For this exercise we calculated the substitution energy, change in volume per atom and distance to the site's neighbours of 14 sulfur-doped crystals with SevenNet-l3i5, using SevenNet 0.13.0, and collected the results in the table.

<table>
<tr><th>crystal</th><th>crystal structure</th><th>defect</th><th>substitution energy (eV)</th><th>change in volume (%)</th><th>mean distance to neighbours (Å)</th></tr>
<tr><td>ZrTiSeC</td><td>R3m</td><td>S-doped, cell of 28 atoms</td><td>-0.6</td><td>-1.0</td><td>2.6841</td></tr>
<tr><td>MgCd5Te3Se3</td><td>P3m1</td><td>S-doped, cell of 36 atoms</td><td>-0.5</td><td>-2.0</td><td>2.5746</td></tr>
<tr><td>Hf3Nb2C5</td><td>R-3m</td><td>S-doped, cell of 30 atoms</td><td>-0.5</td><td>2.6</td><td>2.4864</td></tr>
<tr><td>Ga5BP6</td><td>P3m1</td><td>S-doped, cell of 36 atoms</td><td>-0.3</td><td>0.2</td><td>2.4413</td></tr>
<tr><td>Hf5C2N3</td><td>R-3m</td><td>S-doped, cell of 30 atoms</td><td>-0.2</td><td>2.0</td><td>2.4451</td></tr>
<tr><td>NaInSe2</td><td>R-3m</td><td>S-doped, cell of 28 atoms</td><td>-0.1</td><td>-0.9</td><td>2.8447</td></tr>
<tr><td>Ga4Sb3As</td><td>P-43m</td><td>S-doped, cell of 32 atoms</td><td>0.1</td><td>-0.1</td><td>2.5455</td></tr>
<tr><td>HfNbCN</td><td>P3m1</td><td>S-doped, cell of 36 atoms</td><td>1.6</td><td>2.0</td><td>2.4224</td></tr>
<tr><td>HfN</td><td>rock salt</td><td>S-doped, cell of 54 atoms</td><td>1.9</td><td>1.3</td><td>2.4279</td></tr>
<tr><td>ScAl2N3</td><td>P-3m1</td><td>S-doped, cell of 36 atoms</td><td>2.5</td><td>4.6</td><td>2.3478</td></tr>
<tr><td>La3SnO3</td><td>C2/m</td><td>S-doped, cell of 28 atoms</td><td>2.7</td><td>2.7</td><td>2.8589</td></tr>
<tr><td>Ti2O</td><td>CdI2 type</td><td>S-doped, cell of 27 atoms</td><td>3.4</td><td>2.4</td><td>2.2665</td></tr>
<tr><td>Sr2MgReO6</td><td>Fm-3m</td><td>S-doped, cell of 40 atoms</td><td>3.6</td><td>3.3</td><td>2.2618</td></tr>
<tr><td>TiAl2O5</td><td>Cmcm</td><td>S-doped, cell of 48 atoms</td><td>4.5</td><td>4.4</td><td>2.2610</td></tr>
</table>

In most cases, the crystal with the higher substitution energy also has the larger change in volume per atom. The tendency does not hold for S-doped Ga4Sb3As and S-doped Hf3Nb2C5. The substitution energy of S-doped Ga4Sb3As is higher, 0.1 eV against -0.5 eV, but its change in volume per atom, -0.1 %, is smaller than that of S-doped Hf3Nb2C5, 2.6 %. The change in volume per atom is largest for S-doped ScAl2N3, at 4.6 %, and smallest for S-doped MgCd5Te3Se3, at -2.0 %. Split the table into the 3 crystals that contain selenium and the rest. The mean change in volume per atom is -1.3 % in the first group and 2.3 % in the second. All defects here are neutral. Their energies refer to atoms exchanged with the pure elements.